The density, formation energy and mean nearest-neighbour distance below are computed values. We got them with PBEsol in Quantum ESPRESSO, for 14 crystals that contain titanium. The mean atomic mass isn't a calculated result. It follows straight from the formula.

```
crystal     structure  density (g/cm³)  formation energy (eV/atom)  mean nearest-neighbour distance (Å)  mean atomic mass (u)
TiW2           I4/mmm           14.763                       −0.06                                2.698                138.52
Ti3Al2Cu         P2/m            4.814                       −0.31                                2.714                 43.52
Ti2Mo2C3          R3m            6.906                       −0.41                                2.109                 46.24
Zr2Ti2MoC5        R3m            6.542                       −0.72                                2.203                 43.42
Hf2TiN2          P2/m           11.274                       −1.63                                2.161                 86.57
HfTi5N6          C2/m            7.154                       −1.94                                2.089                 41.82
TiSiCO6            P2            2.544                       −2.26                                1.506                 20.44
ZrTiPb2O6      P4/mmm            8.230                       −2.43                                2.148                 64.95
Ti2SnO6            C2            3.106                       −2.46                                1.818                 34.49
Ti2GeO6            C2            2.864                       −2.58                                1.772                 29.37
HfTi2GeO8          Pm            3.812                       −2.80                                1.842                 39.57
ZrTi2WO8         Pmmm            6.139                       −2.82                                1.982                 41.57
ZrHfTiGeO8         P2            5.744                       −2.95                                1.929                 43.18
CaTiO2F2          R3m            3.939                       −3.32                                2.066                 26.32
```

For the formation energy, the two ends are TiW2 at −0.06 eV/atom and CaTiO2F2 at −3.32 eV/atom. Now compare the mean nearest-neighbour distance with the formation energy. A larger mean nearest-neighbour distance mostly comes with a higher formation energy.

But look at CaTiO2F2 and TiSiCO6. CaTiO2F2 has the larger mean nearest-neighbour distance, 2.066 Å against 1.506 Å. Yet its formation energy is lower: −3.32 eV/atom against −2.26 eV/atom. One more case is ZrTi2WO8 against Ti2SnO6. The mean nearest-neighbour distance goes 1.982 Å for ZrTi2WO8 and 1.818 Å for Ti2SnO6. The formation energy goes −2.82 eV/atom for ZrTi2WO8 and −2.46 eV/atom for Ti2SnO6. So ZrTi2WO8 has the larger mean nearest-neighbour distance, but its formation energy is lower. Average the formation energy over the 8 crystals that contain oxygen. You get −2.70 eV/atom. Over the rest, −0.84 eV/atom.